Point defects in crystals that contain platinum and their distance to the site's neighbours and change in volume per atom

Listed here are 11 point defects in crystals that contain platinum with their distance to the site's neighbours and change in volume per atom, calculated with PBE in VASP 6.6.1.

| crystal | crystal structure | defect | mean distance to neighbours (Å) | change in volume (%) |
|---|---|---|---|---|
| YPtSb | half-Heusler | 25% V | 2.6736 | -3.7 |
| AgPt | WC type | 12.5% Ni | 2.8156 | -1.6 |
| RbKPt4Se6 | R3m | Ir-doped, cell of 24 atoms | 2.5288 | -0.2 |
| ZnPtSn2 | P-3m1 | Pd-doped, cell of 36 atoms | 2.7391 | -0.1 |
| Fe2NiPt | Cmmm | 12.5% Co | 2.6214 | 0.1 |
| SrPt2 | cubic Laves | Ga-doped, cell of 24 atoms | 2.6978 | 0.2 |
| FeNiPt2 | P4/mmm | 25% Mn | 2.7082 | 0.6 |
| Pt3IrSi4 | Pm | 12.5% Ga | 2.6509 | 0.9 |
| TiPtSi2 | Pmn2_1 | 12.5% Ge | 2.6309 | 1.0 |
| MgPtO2 | R-3m | Li-doped, cell of 28 atoms | 1.8193 | 3.3 |
| Ti2NiPtSi4 | Pm | 6.25% Bi | 2.8449 | 3.4 |

At 2.8449 Å, the distance to the site's neighbours of Ti2NiPtSi4 with 6.25% Bi is the largest in the set. The distance to the site's neighbours of Li-doped MgPtO2 is the smallest, at 1.8193 Å. No clear relation between the change in volume per atom and the distance to the site's neighbours is apparent in these data.